## Calculated density of states near the Fermi level and work function of films that contain titanium

For 8 films that contain titanium, the table gives the density of states near the Fermi level and work function as calculated with WC in SIESTA 5.4.2. Relaxation of the crystal structures had been done with PBE before the present calculations.

```
crystal             crystal structure                     film  DOS within 0.2 eV of the Fermi level (states/eV per atom)  work function (eV)
Ti3CuSi2(100)                       –  10 Å, Cu at the surface                                                       0.79               2.497
TiMoC2(001)                         –   9 Å, Mo at the surface                                                       0.54               3.879
Ti3ZnAg2Ge3(10-10)                  –  12 Å, Zn at the surface                                                       0.68               3.776
Ti2Ag(001)                     I4/mmm                    6.0 Å                                                       2.32               3.487
TiN(110)                    rock salt                    7.5 Å                                                       0.48               2.897
TiCrO4(010)                      Cmmm                   13.0 Å                                                       0.29               6.034
TiH2(110)                           –   8 Å, Ti at the surface                                                       0.51               2.805
TiMo5(100)                       P2/m                    8.3 Å                                                       0.97               3.403
```

With 2.32 states/eV per atom, Ti2Ag(001) has the highest density of states near the Fermi level of all, while the density of states near the Fermi level of TiCrO4(010), 0.29 states/eV per atom, is the lowest in the table. No tendency connects the work function with the density of states near the Fermi level among these crystals.